### Computed mean nearest-neighbour distance and transverse speed of sound in crystals that contain molybdenum

The table below lists the mean nearest-neighbour distance and transverse speed of sound of 11 crystals that contain molybdenum, which I calculated with MACE-MPA-0 in MACE.

```
crystal,mean nearest-neighbour distance (Å),transverse speed of sound (km/s)
W2MoO9 (Cmmm),1.928,4.2
NbMoN2 (Pmm2),2.195,4.2
WMo2O9 (Cmmm),1.926,4.4
Nb3CrMoN5 (P3m1),2.176,4.1
CrMo2N3 (R-3c),2.107,4.5
NbPt4MoSi6 (Pm),2.453,2.8
TiNb2Mo5 (Cm),2.734,3.0
ReMoB2 (P2/c),2.059,3.5
NiMo3 (Pm-3n),2.520,3.1
YTaWMo3 (R3m),2.833,2.2
NbW4Mo (C2/m),2.762,2.9
```

On the whole, crystals with a higher transverse speed of sound have a smaller mean nearest-neighbour distance, though the rule is not strict. I would point to NbMoN2 and ReMoB2 as a case that goes against this. Although NbMoN2 has the higher transverse speed of sound (4.2 km/s, compared with 3.5 km/s), its mean nearest-neighbour distance (2.195 Å) is larger than that of ReMoB2 (2.059 Å). Among the 3 crystals that contain nitrogen, the transverse speed of sound averages 4.3 km/s. Among the others it averages 3.3 km/s. The transverse speed of sound ranges from 2.2 km/s for YTaWMo3 up to 4.5 km/s for CrMo2N3.